## Density of states near the Fermi level, band gap, mean nearest-neighbour distance and formation energy for a set of crystals that contain cadmium

The table below lists the density of states near the Fermi level, band gap, mean nearest-neighbour distance and formation energy of 7 crystals that contain cadmium, calculated with PBE+D3 in CP2K 2026.2.

| crystal | structure | DOS within 0.2 eV of the Fermi level (states/eV per atom) | band gap (eV) | mean nearest-neighbour distance (Å) | formation energy (eV/atom) |
|---|---|---|---|---|---|
| AlCd | R-3m | 0.36 | 0.000 | 2.966 | 0.1090 |
| SrCdSi3 | I4mm | 0.30 | 0.000 | 2.677 | -0.0819 |
| BaCd2S3 | Cmmm | 0.07 | 0.000 | 2.659 | -0.9996 |
| SrCd2S3 | Cmmm | 0.11 | 0.000 | 2.639 | -0.9542 |
| Cd3AsP | P-6m2 | 0.11 | 0.000 | 2.610 | 0.0079 |
| CaCd2S3 | Cmmm | 0.16 | 0.000 | 2.607 | -0.8817 |
| Cd2CuSnO4 | P4mm | 0.15 | 0.000 | 2.139 | -0.8067 |

Formation energy ranges from -0.9996 eV/atom for BaCd2S3 up to 0.1090 eV/atom for AlCd. Density of states near the Fermi level and formation energy tend to rise together here, with some exceptions. One exception: CaCd2S3 has the higher density of states near the Fermi level (0.16 states/eV per atom against 0.11 states/eV per atom for Cd3AsP), yet its formation energy (-0.8817 eV/atom) is lower than that of Cd3AsP (0.0079 eV/atom).